Below you'll find 7 crystals of three elements with their density, volume per atom and degree of spin polarisation near the Fermi level. These are calculated values. The method was RPBE, run in the unnamed code. Mean atomic mass needs no calculation here. The formula alone gives it.

| crystal | structure | mean atomic mass (u) | density (g/cm³) | volume per atom (Å³) | degree of spin polarisation (%) |
|---|---|---|---|---|---|
| NiPt2Ru | P4/mmm | 137 | 15.6 | 14.6 | 28 |
| Ni2AgIr3 | P3m1 | 134 | 15.5 | 14.3 | 24 |
| Ni2CuIr3 | P3m1 | 126 | 15.6 | 13.5 | 22 |
| NiAg2Ru | P4/mmm | 94 | 10.0 | 15.6 | 43 |
| CrCo2Si | Heusler | 49 | 7.2 | 11.4 | 100 |
| VCo2Si | Heusler | 49 | 7.0 | 11.7 | 81 |
| TiAlCo2 | P4/mmm | 48 | 6.3 | 12.8 | 72 |

Crystals with a higher density mostly have a lower degree of spin polarisation near the Fermi level. It is a tendency, not a strict rule. CrCo2Si and TiAlCo2 go against this. CrCo2Si has the higher density, 7.2 g/cm³ against 6.3 g/cm³. Yet its degree of spin polarisation near the Fermi level is higher, 100 % against 72 %.